Crystals of space group C2: density, mean nearest-neighbour distance, effective electron mass and band gap

The table lists the density, mean nearest-neighbour distance, effective electron mass and band gap of 9 crystals of space group C2, calculated with PBE in VASP 6.6.1.

```
crystal       density (g/cm³)  mean nearest-neighbour distance (Å)  electron mass (mₑ)  band gap (eV)
ZnHg2Te3                  7.4                                2.712                 0.2          0.616
GaInTeS                   4.8                                2.622                 0.5          0.662
AlGa3In2P6                4.0                                2.419                 0.1          1.328
Al7InAs2P6                3.0                                2.410                 0.4          1.586
CsRbTl2Bi4O8              6.7                                2.288                 0.7          2.241
Cs2BiPO4                  4.9                                2.157                 1.0          1.847
MgScHfIn5O12              5.6                                2.051                 0.3          1.574
CdSi2SnO7                 4.9                                1.733                 0.4          2.607
CdSi2GeO7                 4.7                                1.716                 0.4          2.855
```

The mean nearest-neighbour distance ranges from 1.716 Å for CdSi2GeO7 to 2.712 Å for ZnHg2Te3. A larger band gap tends to go with a smaller mean nearest-neighbour distance. CsRbTl2Bi4O8 breaks the pattern relative to MgScHfIn5O12. Its band gap is larger (2.241 eV against 1.574 eV), and still its mean nearest-neighbour distance is larger (2.288 Å against 2.051 Å).